This table holds calculated band gaps for 9 crystals of space group Pm that contain oxygen. The method was LDA, run in GPAW. The geometries were not relaxed in these runs. They had been relaxed with rev-vdW-DF2 before. The mean atomic mass was worked out from the formula. The calculations did not produce it.

```
crystal,mean atomic mass (u),band gap (eV)
Ag2C2SN2O,39,1.9
WMoCl4O4,49,1.8
Au2C2SN2O,62,1.6
SnPb3O4,101,1.6
WSiBi2O8,63,1.5
WMo3O12,41,1.3
ZnSnO2,54,0.6
Mo3TeO12,38,0.0
TaMoO4,57,0.0
```

Split the table in two. The 4 crystals that contain molybdenum average 0.8 eV in band gap. The others average 1.4 eV. Here the band gap does not follow the mean atomic mass in any clear pattern.

Measured band gaps are usually larger than those from LDA.